## Status of the elastic constant C11, bulk modulus, mean nearest-neighbour distance and Young's modulus calculations for crystals of space group P3m1

This report covers 7 crystals of space group P3m1. For each of them I calculated the elastic constant C11, bulk modulus, mean nearest-neighbour distance and Young's modulus with PBE in VASP, and the table gives the values.

| crystal | C11 (GPa) | bulk modulus (GPa) | mean nearest-neighbour distance (Å) | Young's modulus (GPa) |
|---|---|---|---|---|
| MgHgSe2 | 65 | 43.5 | 2.6356 | 38.7 |
| GeSn2Te2Se | 75 | 32.8 | 2.9471 | 49.1 |
| Li3LaBiP | 93 | 44.6 | 2.7310 | 72.6 |
| Al3As2P | 136 | 72.1 | 2.4307 | 105.8 |
| SiGe | 156 | 74.1 | 2.4034 | 133.2 |
| LaYO3 | 206 | 120.7 | 2.3334 | 85.0 |
| AlGa2N3 | 356 | 178.7 | 1.9360 | 269.8 |

The mean nearest-neighbour distance ranges from 1.9360 Å for AlGa2N3 to 2.9471 Å for GeSn2Te2Se. Broadly, a crystal with a higher bulk modulus has a smaller mean nearest-neighbour distance in these results. The trend fails for Li3LaBiP and MgHgSe2. Li3LaBiP leads in bulk modulus, 44.6 GPa to 43.5 GPa, and yet its mean nearest-neighbour distance of 2.7310 Å is larger than the 2.6356 Å of MgHgSe2.